### Crystals of three elements: calculated volume per atom, density and net spin moment per atom

Calculations with PBE+D3(BJ) in VASP supply the volume per atom, density and net spin moment per atom of 9 crystals of three elements, and the table collects the results. The mean atomic mass requires no calculation of the crystal at all, since it follows from the formula.

| crystal | volume per atom (Å³) | density (g/cm³) | mean atomic mass (u) | net moment per atom (μB) |
|---|---|---|---|---|
| MnC2O6 (P2_1/c) | 14.03 | 2.3 | 19 | 0.333 |
| V3WS8 (Imm2) | 16.68 | 4.9 | 49 | 0.141 |
| FeSbS4 (Cm) | 19.01 | 4.5 | 51 | 0.000 |
| VPSe4 (P-6m2) | 19.91 | 5.5 | 66 | 0.153 |
| VPt2Se6 (C2/m) | 20.04 | 8.4 | 102 | 0.160 |
| HfVSe4 (C2/m) | 21.63 | 7.0 | 91 | 0.188 |
| Hf2VSe6 (C2/m) | 22.37 | 7.3 | 98 | 0.130 |
| VGaTe4 (P2/m) | 25.55 | 6.8 | 105 | 0.000 |
| VSnTe4 (P3m1) | 27.64 | 6.8 | 113 | 0.259 |

Knowing the net spin moment per atom of a crystal in this table tells us little about its volume per atom, since the two are not related in any evident way.